Crystals with the antifluorite structure: lattice parameter a, maximum zone-centre phonon frequency without LO shift and Fermi velocity

The table below lists lattice parameter a, maximum zone-centre phonon frequency without LO shift and Fermi velocity for 6 crystals with the antifluorite structure, calculated with AM05 in SIESTA.

| crystal | a (Å) | max. phonon at Γ, no LO shift (cm⁻¹) | mean Fermi velocity (×10⁵ m/s) |
|---|---|---|---|
| In2Ag | 6.59 | 137.77 | 12.676 |
| V2Ni | 5.51 | 229.33 | 2.459 |
| In2Ni | 6.13 | 176.91 | 9.475 |
| In2Au | 6.54 | 132.23 | 11.788 |
| In2Cu | 6.28 | 168.54 | 12.820 |
| Al2Pt | 5.91 | 305.32 | 9.995 |

The largest lattice parameter a in the table is that of In2Ag, at 6.59 Å, and the smallest is that of V2Ni, at 5.51 Å. In general, the lattice parameter a is smaller where the maximum zone-centre phonon frequency without LO shift is higher. An exception is found in In2Ag and In2Au: the maximum zone-centre phonon frequency without LO shift of In2Ag is higher (137.77 cm⁻¹ against 132.23 cm⁻¹), but its lattice parameter a of 6.59 Å is larger than the 6.54 Å of In2Au. For the series In2Cu 6.28 Å, In2Ag 6.59 Å, In2Au 6.54 Å, with one element changing down a group, the lattice parameter a is not monotonic.